### Results for crystals that contain germanium: density and shear modulus

For 16 crystals that contain germanium, the density and shear modulus were calculated with PBEsol, using VASP 6.6.1, and the results are collected in the table.

| crystal | structure | density (g/cm³) | shear modulus (GPa) |
|---|---|---|---|
| PtGe | Pnma | 13.74 | 62.42 |
| Ni3Ge | Cu3Au type | 9.42 | 98.51 |
| ScAuGe | half-Heusler | 8.77 | 44.83 |
| Nb2Co2SiGe | P-4m2 | 7.62 | 110.40 |
| GeSn2Pb | P-4m2 | 6.49 | 19.14 |
| La2SiGe | Amm2 | 6.20 | 40.61 |
| ZnGeN2 | I-42d | 6.10 | 98.23 |
| Sc2GeTe4 | I-4m2 | 5.71 | 31.00 |
| SiGeO4 | Cmmm | 5.29 | 167.00 |
| MgGa2GeN4 | I-4 | 5.27 | 94.44 |
| SiGe4Sn | P3m1 | 5.01 | 40.11 |
| MgGeO3 | R-3c | 4.44 | 54.90 |
| Si7Ge8Sn | P-4m2 | 4.22 | 52.76 |
| Si2GeC | I2_12_12_1 | 3.84 | 90.35 |
| K2BaGeO4 | I-4 | 3.67 | 6.91 |
| Li4Al4SiGe3 | P-43m | 3.03 | 51.53 |

The highest density in this set belongs to PtGe (13.74 g/cm³) and the lowest to Li4Al4SiGe3 (3.03 g/cm³). Between the density and the shear modulus, no consistent trend can be seen here. With a density of 5.29 g/cm³ for SiGeO4 and 5.27 g/cm³ for MgGa2GeN4, the two crystals are almost alike in this respect, yet their shear modulus differs markedly, 167.00 GPa compared with 94.44 GPa.